Listed are 10 crystals of the CdI2 type with their lattice parameter a and Young's modulus, as calculated with optB88-vdW in CP2K.

| crystal | a (Å) | Young's modulus (GPa) |
|---|---|---|
| HfTe2 | 4.01 | 46 |
| SnSe2 | 3.94 | 43 |
| ZrSe2 | 3.81 | 55 |
| HfS2 | 3.62 | 66 |
| RuSe2 | 3.61 | 54 |
| PtS2 | 3.60 | 93 |
| TiSe2 | 3.56 | 55 |
| SiSe2 | 3.54 | 61 |
| LiAu2 | 2.88 | 63 |
| SiO2 | 2.70 | 144 |

Of the crystals listed, HfTe2 has the largest lattice parameter a (4.01 Å) and SiO2 the smallest lattice parameter a (2.70 Å). Crystals with a higher Young's modulus mostly have a smaller lattice parameter a. One exception is HfS2 compared with TiSe2: its Young's modulus is higher (66 GPa against 55 GPa), but its lattice parameter a is larger (3.62 Å against 3.56 Å). A further deviation concerns PtS2 and SiSe2. Although PtS2 has the higher Young's modulus (93 GPa, compared with 61 GPa for SiSe2), its lattice parameter a is larger, at 3.60 Å compared with 3.54 Å for SiSe2.